This table lists the density of states near the Fermi level and density of 13 crystals that contain silver, as calculated with PBE+rVV10L in VASP.

\begin{tabular}{lrr}
\hline
crystal & DOS within 0.2 eV of the Fermi level (states/eV per atom) & density (g/cm³) \\
\hline
NbAg (R-3m) & 0.900 & 9.47 \\
NbAg (CsCl type) & 0.855 & 9.33 \\
ScAg (CsCl type) & 0.851 & 6.34 \\
NbAg (Cmmm) & 0.778 & 9.53 \\
NiAgAsCl (R3m) & 0.714 & 6.32 \\
TiAg (P4/nmm) & 0.472 & 7.53 \\
AlAg (R-3m) & 0.354 & 6.70 \\
Al4Ag (I4/mmm) & 0.339 & 4.33 \\
Ag3Au (Cu3Au type) & 0.311 & 12.40 \\
InAg (WC type) & 0.299 & 8.88 \\
AgAu (NiAs type) & 0.281 & 12.08 \\
NaSc2AgTe2Se2 (P4/mmm) & 0.263 & 5.50 \\
AlAg (Pmmn) & 0.243 & 6.75 \\
\hline
\end{tabular}

In these data, density of states near the Fermi level and density do not appear to be related in any clear way. The highest density of states near the Fermi level in the table belongs to NbAg (R-3m) (0.900 states/eV per atom), the lowest to AlAg (Pmmn) (0.243 states/eV per atom).